## Table of band gap, mean nearest-neighbour distance, surface energy and electron affinity for films that contain indium

Using r2SCAN as implemented in VASP, the band gap, mean nearest-neighbour distance, surface energy and electron affinity of 17 films that contain indium were calculated. The results are shown below.

```
crystal           crystal structure    film  band gap (eV)  mean nearest-neighbour distance (Å)  surface energy (J/m²)  electron affinity (eV)
AlIn2Sb3(100)                 I-4m2   6.9 Å          0.346                               2.7613                   0.53                    4.53
Cs2NaInCl6(110)               Fm-3m   7.4 Å          3.897                               2.7419                   0.23                    3.29
GaIn3Sb2As2(010)                 Cm   8.8 Å          1.063                               2.5939                   0.49                    3.89
AlIn2SbAs2(100)                Imm2   6.4 Å          0.529                               2.5902                   0.61                    4.56
In3As2P(100)                  I-4m2   4.3 Å          1.810                               2.5424                   0.50                    3.52
AlIn2As3(100)                 I-4m2  10.5 Å          1.091                               2.5403                   0.66                    4.11
Ga2In3As5(11-20)                R3m   6.3 Å          0.681                               2.5179                   0.62                    4.51
GaInAs2(11-20)                 P3m1   8.3 Å          1.566                               2.4832                   0.49                    3.82
AlGaInAs3(11-20)               P3m1   8.2 Å          1.453                               2.4665                   0.65                    3.90
Al2InSbAs2(100)                Imm2   4.2 Å          1.796                               2.4617                   0.54                    3.57
AlIn2AsP2(010)                   Cm   8.2 Å          1.715                               2.4249                   0.73                    3.81
AlInP2(100)                  Pmn2_1   8.0 Å          2.246                               2.3747                   0.74                    3.64
AlGa2InP4(010)                   Cm   7.8 Å          2.045                               2.3477                   0.75                    3.72
In3AsPN(010)                     Cm   6.1 Å          0.953                               2.2800                   0.75                    4.29
YSc2AlInN5(010)                Imm2   4.6 Å          1.568                               2.1630                   1.00                    2.28
ScInO3(11-20)                   R3m   3.4 Å          2.603                               2.0220                   1.15                    3.33
AlInO3(10-10)              P6_3/mmc   8.5 Å          1.913                               1.9016                   1.13                    3.96
```

Crystals with a higher surface energy mostly have a smaller mean nearest-neighbour distance. AlIn2SbAs2(100) goes against this trend. Its surface energy is higher than that of GaInAs2(11-20), 0.61 J/m² against 0.49 J/m². Yet its mean nearest-neighbour distance is larger, 2.5902 Å against 2.4832 Å. The mean nearest-neighbour distance ranges from 1.9016 Å for AlInO3(10-10) to 2.7613 Å for AlIn2Sb3(100).